# On the maximum gap near the Fermi level, maximum shift of a host atom and defect formation energy of point defects in crystals that contain strontium

Listed below are the maximum gap near the Fermi level, maximum shift of a host atom and defect formation energy of 10 point defects in crystals that contain strontium, each of them calculated at the PBEsol level with Quantum ESPRESSO.

\begin{tabular}{lrrrrr}
\hline
crystal & crystal structure & defect & max. gap near the Fermi level (eV) & max. shift of a host atom (Å) & defect formation energy (eV) \\
\hline
Sr2MnO4 & I4/mmm & O interstitial, cell of 29 atoms & 0.437 & 0.31 & 1.070 \\
SrMg2N2 & P4mm & Li interstitial, cell of 31 atoms & 0.982 & 0.44 & 0.769 \\
SrMoSnO6 & P312 & Sn interstitial, cell of 28 atoms & 1.258 & 2.62 & 1.458 \\
SrSiO3 & cubic perovskite & O vacancy, cell of 39 atoms & 1.312 & 0.03 & 5.944 \\
Sr3AsCl3 & Pm-3m & Cl interstitial, cell of 29 atoms & 1.777 & 0.78 & -1.129 \\
SrTiO3 & P4mm & O interstitial, cell of 31 atoms & 1.871 & 0.69 & 1.333 \\
BaSrTi2O6 & I4mm & O interstitial, cell of 31 atoms & 1.987 & 0.75 & 1.659 \\
Sr2HfO4 & P4\_2/ncm & O vacancy (site 3 of 3), cell of 27 atoms & 1.996 & 0.05 & 6.738 \\
Sr2HfSnO6 & I4/m & O vacancy (4-fold site), cell of 29 atoms & 2.585 & 0.32 & 4.644 \\
SrO & rock salt & Sr interstitial, cell of 33 atoms & 3.165 & 0.49 & 6.370 \\
\hline
\end{tabular}

Of all the crystals listed, the Sr interstitial in SrO shows the largest maximum gap near the Fermi level (3.165 eV), while the smallest maximum gap near the Fermi level belongs to the O interstitial in Sr2MnO4 (0.437 eV). The defect formation energy and the maximum gap near the Fermi level broadly move together in this set, so that crystals with a higher defect formation energy mostly show a larger maximum gap near the Fermi level as well. An exception can be seen in the O interstitial in Sr2MnO4 compared with the Cl interstitial in Sr3AsCl3, since the O interstitial in Sr2MnO4 has a higher defect formation energy (1.070 eV as opposed to -1.129 eV) but a smaller maximum gap near the Fermi level (0.437 eV as opposed to 1.777 eV). A further exception is found for the O vacancy in SrSiO3 and the O interstitial in SrTiO3. Of the two, the O vacancy in SrSiO3 has the higher defect formation energy (5.944 eV against 1.333 eV), yet its maximum gap near the Fermi level of 1.312 eV is smaller than the 1.871 eV of the O interstitial in SrTiO3.

Here the defects carry no charge, and their energies are defined with respect to atoms exchanged with the pure elements.